Minimum direct gap and effective hole mass of crystals of space group P3m1 that contain sulfur

The following data cover 9 crystals of space group P3m1 that contain sulfur. For each crystal they give the minimum direct gap and effective hole mass, calculated with GLLB-SC in GPAW 26.7.0. The geometries used here come from an earlier relaxation with r2SCAN.

\begin{tabular}{lrr}
\hline
crystal & minimum direct gap (eV) & hole mass (mₑ) \\
\hline
Cd6Te3Se2S & 0.7 & 0.27 \\
Zn8TeSe3S4 & 0.8 & 0.32 \\
Mg3Zn3TeS5 & 1.2 & 0.33 \\
Zn8Se3S5 & 2.6 & 0.46 \\
MgCdHgS3 & 1.8 & 0.48 \\
Mg3CdTeS3 & 2.2 & 0.52 \\
Zn5CdS6 & 3.0 & 0.66 \\
MgPbS2 & 3.0 & 0.72 \\
Zn2Pb2SeS3 & 2.3 & 0.75 \\
\hline
\end{tabular}

At 0.75 mₑ, the effective hole mass of Zn2Pb2SeS3 is the largest in the set. At 0.27 mₑ, that of Cd6Te3Se2S is the smallest. The data show a tendency for the effective hole mass and the minimum direct gap to move together. A crystal with a larger effective hole mass mostly has a larger minimum direct gap.

Mg3CdTeS3 runs against this tendency when compared with Zn8Se3S5. Its effective hole mass is larger, with 0.52 mₑ as opposed to 0.46 mₑ. Its minimum direct gap, however, is smaller, with 2.2 eV as opposed to 2.6 eV. Another exception involves Zn2Pb2SeS3 and Zn5CdS6. Here Zn2Pb2SeS3 has a larger effective hole mass, 0.75 mₑ versus 0.66 mₑ. Its minimum direct gap of 2.3 eV is still smaller than the 3.0 eV of Zn5CdS6. Crystals that contain tellurium number 4 in this table. Their mean effective hole mass is 0.36 mₑ, compared with 0.61 mₑ for the others.

Not every crystal considered here is known to be producible. Calculations of this type cannot decide that question, and some of the crystals exist only in theory.